We ran PET-OMat-S calculations in UPET 0.3.1 for 9 crystals that contain indium. The table shows the resulting mean nearest-neighbour distance and formation energy. The mean atomic mass follows directly from each formula.

```
crystal      structure  mean nearest-neighbour distance (Å)  mean atomic mass (u)  formation energy (eV/atom)
Y2Sc4GaInN8       Fmm2                                 2.21                    41                       −1.33
LiLu4InS8        F-43m                                 2.55                    77                       −1.75
Al2In3As5          R3m                                 2.56                    77                       −0.31
In3AsP2           P3m1                                 2.59                    80                       −0.23
In2Ni3            R-3m                                 2.60                    81                       −0.13
AlIn3Bi2As2         Cm                                 2.67                   117                       −0.10
InSi             I-4m2                                 2.79                    71                        0.43
InSe            I4/mcm                                 2.85                    97                       −0.46
In2Ag           I4/mmm                                 3.08                   113                        0.01
```

In2Ag has the largest mean nearest-neighbour distance here (3.08 Å). Y2Sc4GaInN8 has the smallest (2.21 Å). A higher formation energy mostly goes with a larger mean nearest-neighbour distance here. The tendency does not hold for In2Ni3 compared with InSe. In2Ni3 has the higher formation energy, −0.13 eV/atom against −0.46 eV/atom. Its mean nearest-neighbour distance of 2.60 Å is still smaller than the 2.85 Å of InSe.